## Crystals that contain molybdenum: volume per atom, density of states near the Fermi level and formation energy

For 8 crystals that contain molybdenum, the volume per atom, density of states near the Fermi level and formation energy were calculated with PBEsol, using VASP, and are listed in the table.

| crystal | structure | volume per atom (Å³) | DOS within 0.2 eV of the Fermi level (states/eV per atom) | formation energy (eV/atom) |
|---|---|---|---|---|
| VMoSe5 | I4mm | 34.871 | 0.674 | 0.001 |
| W4Mo | R-3m | 15.657 | 0.494 | −0.002 |
| HfCrMo2 | P2/m | 15.426 | 0.847 | 0.123 |
| Hf3MoN4 | P-6m2 | 10.933 | 0.513 | −1.481 |
| HfVMo2N4 | Pmm2 | 9.783 | 0.318 | −1.021 |
| Ti3NbMoN5 | I4mm | 9.691 | 0.466 | −1.479 |
| TiMo3N4 | C2/m | 9.691 | 0.391 | −0.941 |
| VMoN2 | Pmma | 9.143 | 0.481 | −0.953 |

In most cases, a crystal whose volume per atom is larger also has a higher density of states near the Fermi level. Compare HfVMo2N4 with VMoN2: the volume per atom is 9.783 Å³ for HfVMo2N4 and 9.143 Å³ for VMoN2, so HfVMo2N4 has the larger volume per atom. Its density of states near the Fermi level, however, is lower, 0.318 states/eV per atom against 0.481 states/eV per atom.